## Table of density and volume per atom, crystals that contain gallium

The table holds calculated density and volume per atom of 11 crystals that contain gallium. Method: PBE. Program: VASP. No calculation is needed for the mean atomic mass. The formula gives it.

| crystal | mean atomic mass (u) | density (g/cm³) | volume per atom (Å³) |
|---|---|---|---|
| Mn3Ga2Co6Ge (P-3m1) | 61 | 8.6 | 11.694 |
| YAlGa2N4 (Cmm2) | 39 | 5.0 | 12.932 |
| GaMoSi (P3_212) | 65 | 7.4 | 14.529 |
| AlGaIn6N8 (Cm) | 56 | 6.3 | 14.748 |
| GaIn3AsN3 (P3m1) | 66 | 6.2 | 17.740 |
| AlGa2InP4 (P222_1) | 51 | 3.8 | 22.146 |
| AlGa4InAs6 (P3m1) | 73 | 4.9 | 24.684 |
| Ga2Sb3As2P3 (Imm2) | 75 | 4.8 | 26.061 |
| Ga4In2Sb3As2P (Pm) | 88 | 5.2 | 28.226 |
| AlGa2In2Sb5 (Cm) | 100 | 5.1 | 32.509 |
| YGaBi2 (P3m1) | 144 | 6.1 | 39.369 |

Crystals with a higher mean atomic mass mostly have a larger volume per atom as well. Compare GaMoSi and AlGa2InP4. For GaMoSi, the mean atomic mass is 65 u, for AlGa2InP4 it is 51 u. So the mean atomic mass of GaMoSi is higher. But the volume per atom of GaMoSi, 14.529 Å³, is smaller than that of AlGa2InP4, 22.146 Å³.